Calculated density of states near the Fermi level and work function for sheets that contain tantalum

Calculated values of density of states near the Fermi level and work function are given for 8 sheets that contain tantalum. The calculations used LDA in VASP 6.6.1.

| crystal | form | DOS within 0.2 eV of the Fermi level (states/eV per atom) | work function (eV) |
|---|---|---|---|
| TaS2 | 2 layers | 0.48 | 5.35 |
| TaSnSe4 | single layer | 0.42 | 5.51 |
| TaVPtS6 | single layer | 0.58 | 5.40 |
| TaIN | single layer | 0.49 | 3.78 |
| TaWSe4 | single layer | 0.45 | 5.66 |
| Ta2PdS6 | single layer | 0.15 | 5.72 |
| TaVSnS6 | single layer | 0.51 | 5.69 |
| TaSe2 | 5 layers | 0.81 | 5.71 |

Values of work function range from 3.78 eV for TaIN to 5.72 eV for Ta2PdS6. Sorting by work function does not bring the density of states near the Fermi level into any clear order. TaVSnS6 and TaSe2 have nearly the same work function (5.69 eV and 5.71 eV) but clearly different density of states near the Fermi level: 0.51 states/eV per atom against 0.81 states/eV per atom.